### Calculated elastic constant C12 and longitudinal speed of sound of crystals of the Cu3Au type

Below are 11 crystals of the Cu3Au type with their elastic constant C12 and longitudinal speed of sound. All values were calculated with PET-OMat-S using UPET 0.3.1.

| crystal | C12 (GPa) | longitudinal speed of sound (km/s) |
|---|---|---|
| NbIr3 | 197.89 | 5.45 |
| Fe3Ni | 94.21 | 4.68 |
| NiPd3 | 139.10 | 4.58 |
| FeNi3 | 122.83 | 5.74 |
| LaSn3 | 35.75 | 3.57 |
| Pd3Sn | 118.62 | 4.47 |
| CuAg3 | 86.99 | 3.63 |
| Zr3Hf | 72.48 | 3.97 |
| FeCo3 | 156.74 | 5.71 |
| NbCo3 | 153.83 | 6.11 |
| LaIn3 | 31.98 | 3.34 |

- In most cases, the crystals with a higher longitudinal speed of sound also show a higher elastic constant C12.
- Compare FeNi3 with NbIr3. Although the longitudinal speed of sound of FeNi3 is higher (5.74 km/s against 5.45 km/s), its elastic constant C12 is lower, at 122.83 GPa against 197.89 GPa.
- NbIr3 comes out on top for elastic constant C12 with 197.89 GPa, while LaIn3 sits at the bottom with 31.98 GPa.